# Calculated band gaps for crystals that contain boron

The table below gives the band gaps of 11 crystals that contain boron, as calculated with revPBE in ABINIT. The crystal structures had been relaxed with PBE before these calculations were made. The mean atomic mass is not a result of the calculations but follows directly from the formula.

| crystal | mean atomic mass (u) | band gap (eV) |
|---|---|---|
| CeB6 (Pm-3m) | 29 | 0.000 |
| BAs (rock salt) | 43 | 0.000 |
| AlBSbAs (Pmm2) | 59 | 0.000 |
| BAs (NiAs type) | 43 | 0.000 |
| AlBSbP (Pmm2) | 48 | 0.000 |
| InBN2 (R3m) | 38 | 0.858 |
| BAs (wurtzite) | 43 | 1.170 |
| BAs (zinc blende) | 43 | 1.228 |
| In3B5N8 (C2) | 32 | 2.198 |
| Al3B5N8 (C2) | 15 | 2.981 |
| BPO4 (I-4) | 18 | 7.529 |

The mean atomic mass and the band gap broadly run in opposite directions: the crystals with a higher mean atomic mass mostly have a smaller band gap. This does not hold for BAs (zinc blende) and CeB6. The mean atomic mass of BAs (zinc blende) is higher (43 u against 29 u), but its band gap is larger, at 1.228 eV against 0.000 eV.